## Crystals of four elements compared by band gap and effective hole mass

Below are r2SCAN+SOC values of band gap and effective hole mass for 11 crystals of four elements, obtained with the unnamed code. Before these calculations, each structure was relaxed with HSE06. The mean atomic mass requires no calculation beyond the formula.

| crystal | structure | band gap (eV) | hole mass (mₑ) | mean atomic mass (u) |
|---|---|---|---|---|
| ZnCd4Te4Se | I-4m2 | 0.8 | 0.17 | 110 |
| Cd4HgTe4Se | Imm2 | 0.4 | 0.13 | 124 |
| Ca3ZrHf2N6 | C2/m | 0.8 | 0.42 | 54 |
| Sr2ZnBiP | P2_1/m | 0.5 | 0.13 | 96 |
| GaCdSbSe | R3m | 0.4 | 0.07 | 96 |
| Mg2Zn3TeSe4 | R3m | 0.8 | 0.43 | 69 |
| Mg2Zn2HgSe5 | I-4m2 | 1.3 | 0.39 | 77 |
| Mg2Cd3Te3Se2 | Cm | 1.5 | 0.31 | 93 |
| Cd2SiSnP4 | I-4 | 1.6 | 0.31 | 62 |
| ZnInAsSe | R3m | 0.5 | 0.11 | 84 |
| Zn4BeTe2Se3 | Imm2 | 1.5 | 0.28 | 76 |

The effective hole mass ranges from 0.07 mₑ for GaCdSbSe to 0.43 mₑ for Mg2Zn3TeSe4. Where the mean atomic mass is higher, the effective hole mass is usually smaller. Counter to this, the effective hole mass of ZnCd4Te4Se (0.17 mₑ) is larger than that of ZnInAsSe (0.11 mₑ), although ZnCd4Te4Se has the higher mean atomic mass (110 u against 84 u). Cd4HgTe4Se and GaCdSbSe also deviate, since Cd4HgTe4Se has the higher mean atomic mass (124 u vs. 96 u) but the larger effective hole mass (0.13 mₑ vs. 0.07 mₑ). A mean effective hole mass of 0.38 mₑ holds for the 3 crystals that contain magnesium, compared with 0.20 mₑ for the others.